## Calculated net spin moment per atom and density of states near the Fermi level for single layers

The table lists the net spin moment per atom and density of states near the Fermi level of 14 single layers. All values were calculated with PBE in FLEUR MaX-R8.1. Before these calculations, the structures had been relaxed with PBEsol.

| crystal | net moment per atom (μB) | DOS within 0.2 eV of the Fermi level (states/eV per atom) |
|---|---|---|
| CuBr2 | 0.000 | 1.8 |
| TiVS4 | 0.034 | 0.5 |
| VSnSe2S2 | 0.118 | 0.4 |
| VSnSe4 | 0.128 | 0.5 |
| HfVS4 | 0.169 | 0.4 |
| TiVTe4 | 0.212 | 0.6 |
| VSeS | 0.299 | 0.4 |
| TaCrSe4 | 0.423 | 0.4 |
| FeCoO4 | 0.500 | 0.6 |
| CoPtBr4 | 0.537 | 1.1 |
| NiIF | 0.611 | 0.4 |
| MnPSe3 | 0.906 | 0.4 |
| FeNiBr4 | 1.000 | 0.7 |
| VMn2SbSe5 | 1.274 | 0.5 |

Of all entries, the net spin moment per atom of VMn2SbSe5 is largest (1.274 μB). That of CuBr2 is smallest (0.000 μB). Between density of states near the Fermi level and net spin moment per atom, no clear connection appears in this table. If only the 4 crystals that contain sulfur are taken, the mean net spin moment per atom is 0.155 μB. For the others, the mean is 0.559 μB.